The density, elastic constant C11 and elastic constant C12 shown here for 7 crystals that contain gallium come from PBEsol calculations run in GPAW.

| crystal | density (g/cm³) | C11 (GPa) | C12 (GPa) |
|---|---|---|---|
| TaNbGa6 (P4/mmm) | 9.25 | 261 | 113.3 |
| Ga2BiAs (P3m1) | 6.48 | 88 | 41.3 |
| GaIn2SbAs2 (I-4m2) | 5.60 | 94 | 27.7 |
| Ga2CdGeAs4 (I-42m) | 5.40 | 98 | 49.5 |
| KGa3 (Fm-3m) | 4.81 | 50 | 26.0 |
| Al2GaSb3 (P3m1) | 4.68 | 99 | 34.3 |
| CaGa2Se4 (I-4) | 4.60 | 71 | 18.5 |

In most cases, the crystals whose density is higher also have a higher elastic constant C12. Against the tendency, Ga2BiAs has a higher density than Ga2CdGeAs4 (6.48 g/cm³ against 5.40 g/cm³) and still an elastic constant C12 that is lower, 41.3 GPa against 49.5 GPa. With 9.25 g/cm³, TaNbGa6 has the highest density listed, while CaGa2Se4 has the lowest at 4.60 g/cm³.